The table below lists the calculated maximum gap near the Fermi level and defect formation energy of 7 point defects in crystals that contain carbon. All values were obtained with PBEsol in VASP 6.6.1.

\begin{tabular}{lrrrr}
\hline
crystal & crystal structure & defect & max. gap near the Fermi level (eV) & defect formation energy (eV) \\
\hline
C & C2/m & C vacancy (site 3 of 4), cell of 31 atoms & 1.66 & 5.87 \\
HfSiC2 & P3m1 & Si-on-Hf antisite (site 2 of 3), cell of 36 atoms & 0.86 & 0.43 \\
SiSn3C4 & P-43m & H interstitial, cell of 33 atoms & 1.49 & 2.07 \\
Si4SnC5 & I-4 & Sn-on-Si antisite, cell of 30 atoms & 1.49 & 2.68 \\
Si5GeC6 & P3m1 & Cu interstitial, cell of 49 atoms & 1.77 & 5.30 \\
TiSiC2 & P3m1 & C-on-Si antisite, cell of 36 atoms & 0.86 & 4.62 \\
ZnCO3 & R-3c & C interstitial, cell of 41 atoms & 1.87 & 4.85 \\
\hline
\end{tabular}

When the crystals are compared pairwise, the one with the higher defect formation energy mostly has the larger maximum gap near the Fermi level too. An exception is found in the C vacancy in C and the C interstitial in ZnCO3. The defect formation energy is 5.87 eV for the C vacancy in C and 4.85 eV for the C interstitial in ZnCO3, so the C vacancy in C has the higher defect formation energy, while its maximum gap near the Fermi level, 1.66 eV, is smaller than that of the C interstitial in ZnCO3, 1.87 eV. Among these crystals, the C vacancy in C has the highest defect formation energy (5.87 eV), while the Si-on-Hf antisite in HfSiC2 has the lowest (0.43 eV). Each defect is taken as neutral, and its energy is computed for atoms exchanged with the pure elements.